# Crystals of space group Pmmm that contain oxygen and their formation energy and minimum direct gap

For 16 crystals of space group Pmmm that contain oxygen, we calculated the formation energy and minimum direct gap with PBE as implemented in VASP.

```
crystal     formation energy (eV/atom)  minimum direct gap (eV)
SiGeO4                           -2.07                     2.60
CaMgSO                           -1.83                     0.60
BaSrHfTiO6                       -3.24                     2.41
HfSi2SnO8                        -2.35                     1.73
TiGe3O8                          -1.97                     1.16
ZrGe3O8                          -1.98                     0.91
ZrTiO4                           -3.17                     1.87
HfTi2GeO8                        -2.77                     1.63
BaZrHfPbO6                       -2.92                     3.61
ZrHfSi2O8                        -2.76                     1.78
ZrHfTi2O8                        -3.21                     1.88
ZrHfGe2O8                        -2.44                     0.95
W3TeO12                          -1.79                     1.30
GeSn3O8                          -1.59                     0.45
TiGeO4                           -2.32                     1.30
Ge3SnO8                          -1.57                     0.72
```

Ge3SnO8 shows the highest formation energy, -1.57 eV/atom. At the other end, BaSrHfTiO6 has the lowest formation energy, -3.24 eV/atom. Crystals with a larger minimum direct gap tend to have a lower formation energy. SiGeO4 and HfTi2GeO8 run against this tendency. SiGeO4 has the larger minimum direct gap of the two (2.60 eV against 1.63 eV), yet its formation energy is higher (-2.07 eV/atom against -2.77 eV/atom). The mean formation energy is -2.81 eV/atom among the 7 crystals that contain hafnium and -2.03 eV/atom among the others.